Below are 14 crystals of space group R3m that contain sulfur. For each one, the table gives Young's modulus, elastic constant C13 and elastic constant C33. The values come from Stillinger-Weber calculations in LAMMPS 22 Jul 2025.

| crystal | Young's modulus (GPa) | C13 (GPa) | C33 (GPa) |
|---|---|---|---|
| Hg4Te2SeS | 43.8 | 35.86 | 77.35 |
| Cd2TeS | 66.6 | 29.95 | 94.61 |
| Hg7Se2S5 | 60.2 | 44.89 | 99.15 |
| Zn2Cd3Te3S2 | 63.2 | 39.53 | 99.16 |
| Cd3HgSe3S | 75.7 | 32.67 | 102.07 |
| CdHgSeS | 73.1 | 35.96 | 103.39 |
| Zn2Hg2TeSe2S | 65.1 | 48.06 | 103.46 |
| Cd5TeS4 | 86.7 | 31.74 | 110.29 |
| Cd2SeS | 89.1 | 30.07 | 111.56 |
| ZnHg4S5 | 70.6 | 55.91 | 119.86 |
| Zn4CdS5 | 78.2 | 58.28 | 126.63 |
| Zn2CdHgS4 | 85.8 | 55.62 | 129.81 |
| Zn2Cd2HgS5 | 91.8 | 50.26 | 130.46 |
| Zn5TeS4 | 94.5 | 72.27 | 130.87 |

The highest Young's modulus in the table belongs to Zn5TeS4. The lowest belongs to Hg4Te2SeS. As a rule, a higher elastic constant C33 comes with a higher Young's modulus. The rule is not strict. The tendency does not hold for Zn2Cd3Te3S2 and Cd2TeS. The elastic constant C33 is 99.16 GPa for Zn2Cd3Te3S2 and 94.61 GPa for Cd2TeS. The Young's modulus is 63.2 GPa for Zn2Cd3Te3S2 and 66.6 GPa for Cd2TeS, so lower for Zn2Cd3Te3S2.